The table below lists the degree of spin polarisation near the Fermi level, density of states near the Fermi level and net spin moment per atom of 18 crystals that contain iron, all calculated with r2SCAN in the unnamed plane-wave code. The crystal structures were relaxed beforehand with PBEsol, a different method from the one used for these values.

| crystal | degree of spin polarisation (%) | DOS within 0.2 eV of the Fermi level (states/eV per atom) | net moment per atom (μB) |
|---|---|---|---|
| MnFeNi6 (Fm-3m) | 37.8 | 0.45 | 1.346 |
| Fe3TeO6 (R3) | 15.8 | 0.45 | 0.415 |
| FeCo2 (P-6m2) | 74.5 | 0.99 | 2.005 |
| Fe2Ni2Pt (R-3m) | 64.8 | 0.81 | 1.500 |
| Fe2N3 (P-3m1) | 41.3 | 0.24 | 1.002 |
| BiFeO3 (R3c) | 28.4 | 0.30 | 0.940 |
| FeP (Pnma) | 31.7 | 0.27 | 0.237 |
| Fe2CoNiB2 (Fmm2) | 52.6 | 0.57 | 1.019 |
| Fe4CoPt5 (P4/mmm) | 51.9 | 0.59 | 1.623 |
| FeNi3PtIr3 (P-4m2) | 5.5 | 0.99 | 0.587 |
| Fe3CoPd3 (I4mm) | 49.0 | 0.50 | 1.682 |
| Fe3Ag3Sb2 (P4mm) | 37.4 | 0.44 | 0.978 |
| Al2Fe6C (P4/mmm) | 12.9 | 0.62 | 1.325 |
| FeGe (P2_13) | 50.8 | 0.74 | 0.748 |
| Ce2AlFeO6 (Fm-3m) | 1.9 | 0.74 | 0.246 |
| FeSn (P6/mmm) | 1.7 | 0.49 | 1.129 |
| Fe2CoNi5 (Pmmm) | 35.9 | 0.40 | 1.410 |
| Fe2Si (I4/mmm) | 27.4 | 0.66 | 1.114 |

The net spin moment per atom of Fe2N3 (1.002 μB) is very close to that of Fe2CoNiB2 (1.019 μB), while the density of states near the Fermi level is clearly different: 0.24 states/eV per atom for Fe2N3 and 0.57 states/eV per atom for Fe2CoNiB2. The density of states near the Fermi level does not follow the net spin moment per atom in any clear way across these crystals.